Below are calculated values of the formation energies for 9 crystals of space group Amm2 that contain hydrogen, obtained with PBE in VASP 6.6.1. The column of mean atomic masses is derived from the formulas, not from the calculations.

```
crystal	mean atomic mass (u)	formation energy (eV/atom)
ZrCo2SnH6	33.38	-0.0491
KLiH2O2	13.34	-1.2722
TiFe2SnH2	46.71	0.0781
TiCrH	33.62	-0.0514
KInH2O2	31.32	-1.0112
HfTiFe2H2	56.68	-0.2082
KAgH2O2	30.16	-0.8209
KCuH2O2	22.78	-0.6845
ZrTiFe2H2	42.13	-0.1999
```

Across the table, the formation energy ranges from -1.2722 eV/atom for KLiH2O2 to 0.0781 eV/atom for TiFe2SnH2. As a rule, though not in every case, the crystals with a higher formation energy are also those with a higher mean atomic mass. A counterexample is ZrCo2SnH6, whose formation energy (-0.0491 eV/atom) is higher than that of HfTiFe2H2 (-0.2082 eV/atom) but whose mean atomic mass (33.38 u) is lower than the value for HfTiFe2H2 (56.68 u). The mean formation energy is -0.9472 eV/atom among the 4 crystals that contain potassium and -0.0861 eV/atom among those that do not.